Calculated electron affinity, ionisation energy and minimum direct gap of 9 sheets that contain selenium (HSE06@PBE, GPAW). Before these calculations, each structure was relaxed with rVV10.

| crystal | form | electron affinity (eV) | ionisation energy (eV) | minimum direct gap (eV) |
|---|---|---|---|---|
| PbSeO3 | 2 layers | 2.465 | 6.760 | 4.3 |
| WSe2 | 2 layers | 3.381 | 5.186 | 2.1 |
| WMoSe4 | single layer | 3.429 | 5.332 | 1.9 |
| GeSe | 3 layers | 3.465 | 5.024 | 1.6 |
| MoSe2 | single layer | 3.486 | 5.470 | 2.0 |
| SnSe | 3 layers | 3.523 | 4.727 | 1.4 |
| GaAsP2Se6 | 2 layers | 4.123 | 5.442 | 1.6 |
| Sb2Se3 | 2 layers | 4.229 | 5.459 | 1.4 |
| Cd2AsPSe6 | 4 layers | 4.675 | 6.389 | 1.8 |

On the whole, the minimum direct gap is smaller where the electron affinity is larger. Compared with SnSe, Cd2AsPSe6 has the larger electron affinity (4.675 eV against 3.523 eV), yet its minimum direct gap of 1.8 eV is larger than the 1.4 eV of SnSe.